# Status of the maximum shift of a host atom, outward shift of the neighbours and defect formation energy calculations for point defects in crystals that contain palladium

I have now computed maximum shift of a host atom, outward shift of the neighbours and defect formation energy for 7 point defects in crystals that contain palladium with r2SCAN+rVV10, running the unnamed code, and the results are collected in the following table.

```
crystal	crystal structure	defect	max. shift of a host atom (Å)	mean outward shift of neighbours (Å)	defect formation energy (eV)
PdSe2	Pa-3	Pd-on-Se antisite, cell of 24 atoms	0.2	0.04	1.75
Pd3Pb2As	R-3m	As vacancy, cell of 23 atoms	0.2	0.02	1.93
NbCuPd6	P4/mmm	Nb vacancy, cell of 31 atoms	0.0	0.00	3.69
K2PdC2	P-3m1	Pd vacancy, cell of 29 atoms	0.1	0.01	1.47
NiPdGe	P4/nmm	Pd-on-Ge antisite, cell of 24 atoms	0.3	0.09	2.34
Rb4Ni3Pd3S8	C2	Ni-on-Pd antisite (site 3 of 3), cell of 36 atoms	0.1	-0.13	-0.09
PdF5	C2/c	F vacancy (site 3 of 3), cell of 35 atoms	0.1	0.03	-0.11
```

The outward shift of the neighbours ranges from -0.13 Å for the Ni-on-Pd antisite in Rb4Ni3Pd3S8 to 0.09 Å for the Pd-on-Ge antisite in NiPdGe. On the whole, a larger maximum shift of a host atom is mostly found in the crystals whose outward shift of the neighbours is larger. The trend does not hold for the Nb vacancy in NbCuPd6 and the Ni-on-Pd antisite in Rb4Ni3Pd3S8. Although the outward shift of the neighbours of the Nb vacancy in NbCuPd6 is larger (0.00 Å compared with -0.13 Å), its maximum shift of a host atom of 0.0 Å is smaller than the 0.1 Å of the Ni-on-Pd antisite in Rb4Ni3Pd3S8. For the defects, which are neutral, I give energies for atoms exchanged with the pure elements.